The following table gives calculated lattice parameter a, minimum direct gap and effective hole mass for 8 crystals of space group P3m1 that contain selenium. The calculations used LDA and were carried out in GPAW.

```
crystal,a (Å),minimum direct gap (eV),hole mass (mₑ)
W3MoSe6S2,3.2155,0.747,1.077
W3MoSe7S,3.2309,1.275,0.984
Mo2SeS3,3.1496,1.394,0.796
Sn3SeS5,3.6552,1.160,0.567
MgPbSe2,4.2025,1.338,0.505
Zn3BeSeS3,3.7004,2.435,0.437
Zn3CdSeS3,3.8361,0.716,0.358
LaYSe3,4.6458,1.535,0.295
```

In most rows, a larger effective hole mass is paired with a smaller lattice parameter a. Treat this as a tendency, not a rule. When W3MoSe6S2 and Mo2SeS3 are compared, the tendency is reversed: W3MoSe6S2 has the larger effective hole mass, 1.077 mₑ against 0.796 mₑ, yet its lattice parameter a is larger, 3.2155 Å against 3.1496 Å. The 3 crystals that contain molybdenum have a mean lattice parameter a of 3.1987 Å. The others average 4.0080 Å. The largest lattice parameter a in the table belongs to LaYSe3, and the smallest lattice parameter a belongs to Mo2SeS3.